Values of lattice parameter a, shear modulus and elastic constant C11 in crystals of space group P4/nmm that contain arsenic

Calculations with PET-OMat-S, run in UPET, provide the lattice parameter a, shear modulus and elastic constant C11 of the 18 crystals of space group P4/nmm that contain arsenic below.

| crystal | a (Å) | shear modulus (GPa) | C11 (GPa) |
|---|---|---|---|
| CuAuAs | 4.1154 | 10.8 | 109.90 |
| ThAsTe | 4.3090 | 37.0 | 119.96 |
| ThAs2 | 4.0974 | 37.0 | 155.07 |
| CoRuAs | 3.6545 | 77.7 | 284.34 |
| NiIrAs | 3.6222 | 49.8 | 252.50 |
| LiMgAs | 3.9599 | 39.2 | 119.11 |
| SrAg2As2 | 4.4678 | 17.6 | 82.22 |
| LiBeAs | 3.7449 | 41.2 | 158.93 |
| LaZn2GaAs | 4.5588 | 22.1 | 98.31 |
| NaZnAs | 4.2026 | 20.1 | 70.84 |
| LaZn2SnAs | 4.8179 | 7.4 | 72.38 |
| LaZn2AlAs | 4.5747 | 22.4 | 96.42 |
| NaTiAs | 4.1949 | 20.1 | 68.08 |
| KMgAs | 4.5884 | 17.7 | 62.67 |
| NbSiAs | 3.5139 | 94.8 | 262.46 |
| SrCoAgAs2 | 4.3653 | 37.6 | 126.49 |
| Co2As | 3.5726 | 45.1 | 234.56 |
| NaMgAs | 4.4257 | 19.2 | 71.80 |

- The table shows a tendency for the shear modulus to be lower when the lattice parameter a is larger.
- LaZn2AlAs runs against this trend. Its lattice parameter a is larger than that of CuAuAs (4.5747 Å against 4.1154 Å), yet its shear modulus is higher (22.4 GPa against 10.8 GPa).
- The 3 crystals that contain lanthanum have a mean lattice parameter a of 4.6505 Å, the others a mean of 4.0556 Å.
- Of all entries, LaZn2SnAs has the largest lattice parameter a (4.8179 Å) and NbSiAs the smallest lattice parameter a (3.5139 Å).